Band gap and electron affinity for a set of films with (100) faces: calculated values

This section reports calculated band gap and electron affinity for 13 films with (100) faces. All values were obtained with revPBE+D3(BJ) as implemented in CP2K 2026.2. The crystal structures used in these calculations had previously been relaxed with PBEsol.

```
crystal	crystal structure	film	band gap (eV)	electron affinity (eV)
Al2O3(100)	C2/m	11.5 Å	4.524	2.43
Mg3H2Cl4(100)	I4/mmm	3.6 Å	4.469	2.90
La2AlGaO6(100)	I4/m	5.4 Å	3.446	2.18
MgSiO3(100)	C2/m	20.7 Å	3.243	3.18
Ga2O3(100)	C2/m	17.9 Å	2.331	4.67
K2HgO2(100)	I4/mmm	3.9 Å	1.750	0.82
Ga2InN3(100)	Cmc2_1	9.9 Å	1.345	4.64
SiSn(100)	Imm2	8.4 Å, H-capped	1.201	3.20
MgHg2SeS2(100)	I-4m2	8.4 Å	1.153	4.48
ZnGeN2(100)	Pna2_1	10.9 Å	1.109	4.26
SiGeO4(100)	Pmn2_1	7.0 Å	0.973	5.85
AlIn2BN4(100)	I-4	11.4 Å	0.372	4.52
AlIn2Cu3O6(100)	C2/m	21.1 Å	0.223	5.39
```

The electron affinity ranges from 0.82 eV for K2HgO2(100) to 5.85 eV for SiGeO4(100). As a rule, the crystals whose electron affinity is larger are those whose band gap is smaller. The tendency is not without exceptions.

Not every pair follows the trend, however. Ga2O3(100) has a larger electron affinity than ZnGeN2(100), with 4.67 eV compared with 4.26 eV, but its band gap of 2.331 eV is larger than the 1.109 eV of ZnGeN2(100). For MgSiO3(100) and SiSn(100), the electron affinity values of 3.18 eV and 3.20 eV are nearly equal, whereas the band gap values of 3.243 eV and 1.201 eV are not.